In this section we look at 12 point defects in crystals that contain oxygen, whose maximum gap near the Fermi level and maximum atomic spin moment were calculated with r2SCAN in the unnamed plane-wave code and are given in the table below. The starting point for these calculations was a set of structures already relaxed with PBE.

```
crystal    crystal structure                                             defect  max. gap near the Fermi level (eV)  max. spin moment of an atom (μB)
BiFeO3                   R3c                        O vacancy, cell of 29 atoms                               0.694                             3.756
Sc2Si2O7                C2/m                         Sn-doped, cell of 55 atoms                               2.541                             0.185
PbTiO3                  I4/m                         In-doped, cell of 40 atoms                               1.351                             0.106
Zr4HfO10                I4/m                         Nb-doped, cell of 60 atoms                               2.495                             0.570
NiSbO3                    R3                         Cl-doped, cell of 40 atoms                               1.217                             1.618
Sc2P3H3O9             P6_3/m                       Sc vacancy, cell of 33 atoms                               4.487                             0.449
Al2O3                   R-3c                          H-doped, cell of 40 atoms                               5.504                             0.052
HfGeO4                  Cmmm                       Hf vacancy, cell of 47 atoms                               1.780                             0.606
MgZnCdO3                P3m1                         Cu-doped, cell of 24 atoms                               0.942                             0.660
Sc2ZnGeO6                 R3  Zn-on-Sc antisite (site 1 of 2), cell of 40 atoms                               3.576                             0.133
AlGaIn2O6              P-6m2                       In vacancy, cell of 39 atoms                               1.983                             0.368
MgSeO4                  Cmcm                         Nb-doped, cell of 36 atoms                               3.361                             0.300
```

In most cases, a crystal with a larger maximum atomic spin moment has a smaller maximum gap near the Fermi level, though this should be read as a tendency rather than a strict rule. The tendency does not hold for the Sc vacancy in Sc2P3H3O9 and In-doped PbTiO3. With a larger maximum atomic spin moment (0.449 μB against 0.106 μB), the Sc vacancy in Sc2P3H3O9 still has a larger maximum gap near the Fermi level (4.487 eV against 1.351 eV). In the table, the O vacancy in BiFeO3 has the largest maximum atomic spin moment and H-doped Al2O3 the smallest, with values of 3.756 μB and 0.052 μB respectively.